Each row is one of 9 crystals of three elements. The columns give the Debye temperature and linear thermal expansion coefficient at 300 K. These are calculated values, obtained with PET-OMAD-S in UPET.

```
crystal           elastic Debye temperature (K)  linear thermal expansion at 300 K (×10⁻⁶/K)
RbKBr2 (P4/mmm)                          151.37                                        41.90
SnPbSe2 (R-3m)                           191.93                                        26.26
Sr2PI (R-3m)                             214.28                                        21.70
ZnCdSe2 (P3m1)                           215.12                                         6.88
Zn3HgSe4 (P-43m)                         228.61                                         6.48
MgZnSe2 (P3m1)                           236.34                                         5.38
LuOF (R-3m)                              462.71                                        11.50
Sc2InN3 (I4/mmm)                         664.83                                         9.68
AlB2N3 (Cmc2_1)                         1295.05                                         2.27
```

Sorting by Debye temperature roughly reverses the order by linear thermal expansion coefficient at 300 K. Crystals with a higher Debye temperature mostly have a smaller linear thermal expansion coefficient at 300 K. Compare LuOF and ZnCdSe2. LuOF has the higher Debye temperature, 462.71 K against 215.12 K. But its linear thermal expansion coefficient at 300 K is larger, 11.50 ×10⁻⁶/K against 6.88 ×10⁻⁶/K. For the 4 crystals that contain selenium, the Debye temperature averages 218.00 K. For the remaining crystals it averages 557.65 K.